We calculate band gaps for 14 crystals that contain oxygen with TPSS, running VASP, and list the results below. We take structures that were relaxed beforehand with PBE, not with the method of these calculations. The mean atomic mass is not a calculated result. It follows directly from the formula.

| crystal | band gap (eV) | mean atomic mass (u) |
|---|---|---|
| LaFeNO (P4/nmm) | 0.0 | 56 |
| Sr2VGaO6 (P4/mmm) | 0.0 | 39 |
| AuPbO2 (P6_3/mmc) | 0.0 | 109 |
| AlCuO2 (R3m) | 0.0 | 31 |
| La2ZnMo3O10 (I-4m2) | 0.0 | 49 |
| W2MoO9 (P4/mmm) | 0.0 | 51 |
| MgZn4O5 (R3m) | 0.9 | 37 |
| Zn4SiSnO8 (P2/m) | 1.6 | 38 |
| TaNbO5 (Pmn2_1) | 2.2 | 51 |
| HfTiPb2O6 (Pmm2) | 2.4 | 74 |
| ZrO2 (rutile) | 3.7 | 41 |
| HfTiO4 (Pmma) | 3.8 | 48 |
| LaScAl2O6 (R32) | 3.9 | 33 |
| ZrHf3O8 (I-42m) | 4.6 | 63 |

The mean atomic mass does not follow the band gap in any clear way here. We split the table: 3 crystals contain hafnium and average 3.6 eV for the band gap, the remaining ones 1.1 eV.